**Table of band gaps: crystals of space group P-4m2**

This table holds calculated band gaps for 8 crystals of space group P-4m2. The method is TPSS, and the program is VASP. The structures used here were relaxed with PBEsol in advance. Mean atomic mass comes from the formula, not from the calculations. These calculations do not show whether all of these crystals can be made. Some exist only on paper.

```
crystal     mean atomic mass (u)  band gap (eV)
ScInN2                      46.9           1.25
CsYCdN2                     72.4           0.38
KYCdN2                      53.7           0.30
RbYCdN2                     63.0           0.27
NiCuAg4Sn2                  98.9           0.00
FeCo3Ni3Pt                  75.5           0.00
MnFeNi3Ir3                 107.9           0.00
MnFeNi3Pd3                  75.8           0.00
```

In the series KYCdN2 0.30 eV, RbYCdN2 0.27 eV, CsYCdN2 0.38 eV, one element moves down its group, but the band gap neither rises nor falls all the way. The mean atomic mass is mostly lower where the band gap is larger. Against this tendency, the band gap of CsYCdN2 exceeds that of KYCdN2 (0.38 eV against 0.30 eV), while its mean atomic mass is higher: 72.4 u against 53.7 u. The 4 crystals that contain nickel have a mean band gap of 0.00 eV. The others average 0.55 eV.